For 10 films with (100) faces we calculated the minimum direct gap and ionisation energy with PBEsol in GPAW, and the results are in the table below. All geometries were relaxed with r2SCAN beforehand.

```
crystal       crystal structure    film  minimum direct gap (eV)  ionisation energy (eV)
RbAuI3(100)                C2/m   5.9 Å                      0.7                   4.729
Cd2TeSe(100)             P4/nmm   4.2 Å                      0.7                   4.776
AlGa4P5(100)               Imm2   7.8 Å                      1.3                   5.477
B3P2N(100)                 Imm2   9.0 Å                      1.4                   5.511
InTlS2(100)              I4/mcm   7.7 Å                      1.3                   5.974
PbHBrO(100)                Pnma   7.3 Å                      3.1                   6.243
ZrHfS4(100)               I-4m2   5.1 Å                      1.5                   6.257
Ga2O3(100)                 C2/m  11.9 Å                      2.1                   7.167
CdSeO4(100)              Pmn2_1   9.9 Å                      2.4                   7.752
SiO2(100)                rutile  12.6 Å                      4.7                   8.361
```

Crystals that contain oxygen (4 of them) have a mean minimum direct gap of 3.1 eV, compared with 1.1 eV for the others. There is a rough trend that the ionisation energy is higher where the minimum direct gap is larger. PbHBrO(100) and Ga2O3(100) do not follow this. The minimum direct gap of PbHBrO(100) is larger (3.1 eV versus 2.1 eV), but its ionisation energy of 6.243 eV is lower than the 7.167 eV of Ga2O3(100).